The table lists the formation energy, maximum atomic spin moment, density of states near the Fermi level and mean nearest-neighbour distance of 6 crystals of three elements, calculated with PBEsol in VASP.

| crystal | formation energy (eV/atom) | max. spin moment of an atom (μB) | DOS within 0.2 eV of the Fermi level (states/eV per atom) | mean nearest-neighbour distance (Å) |
|---|---|---|---|---|
| VSi4C5 (P3m1) | -0.12 | 0.41 | 0.26 | 1.89 |
| MnFe3B2 (Fmm2) | -0.38 | 1.63 | 0.98 | 2.11 |
| MnCoNi (P3m1) | 0.04 | 0.76 | 1.54 | 2.39 |
| MnFe2Ni3 (Pmmm) | -0.01 | 2.45 | 1.07 | 2.45 |
| GaFe2Co (Heusler) | -0.07 | 2.00 | 1.16 | 2.45 |
| GdMgIr4 (F-43m) | -0.50 | 6.79 | 0.93 | 2.77 |

Density of states near the Fermi level and formation energy broadly go together in this set, with a higher density of states near the Fermi level usually matched by a higher formation energy. The tendency does not hold for MnFe3B2 compared with VSi4C5. Although the density of states near the Fermi level of MnFe3B2 is higher, 0.98 states/eV per atom as opposed to 0.26 states/eV per atom, its formation energy of -0.38 eV/atom is lower than the -0.12 eV/atom of VSi4C5. The highest formation energy in the table belongs to MnCoNi (0.04 eV/atom). The lowest belongs to GdMgIr4 (-0.50 eV/atom).